# Effective hole mass, density and effective electron mass of crystals of two elements

The table below lists the effective hole mass, density and effective electron mass of 10 crystals of two elements. All values were calculated with SCAN in VASP.

| crystal | hole mass (mₑ) | density (g/cm³) | electron mass (mₑ) |
|---|---|---|---|
| CaCl2 (rutile) | 2.07 | 2.19 | 0.875 |
| AlP (zinc blende) | 0.36 | 2.36 | 0.322 |
| MgCl2 (rutile) | 1.46 | 2.45 | 0.387 |
| Si13Ge (R3) | 0.23 | 2.58 | 0.264 |
| SiGe (wurtzite) | 0.19 | 3.92 | 0.277 |
| GaP (zinc blende) | 0.22 | 4.12 | 0.315 |
| BAs (zinc blende) | 0.23 | 5.22 | 0.288 |
| ZnSe (zinc blende) | 0.27 | 5.34 | 0.122 |
| SnC (zinc blende) | 0.16 | 6.72 | 0.073 |
| SnO2 (P4_2/nmc) | 1.06 | 7.42 | 0.177 |

The effective electron mass ranges from 0.073 mₑ for SnC up to 0.875 mₑ for CaCl2. When the crystals are compared, those with a higher density usually show a smaller effective electron mass, though there may be exceptions. GaP and Si13Ge go against this tendency. GaP has the higher density of the two (4.12 g/cm³ against 2.58 g/cm³), but its effective electron mass (0.315 mₑ) is larger than that of Si13Ge (0.264 mₑ).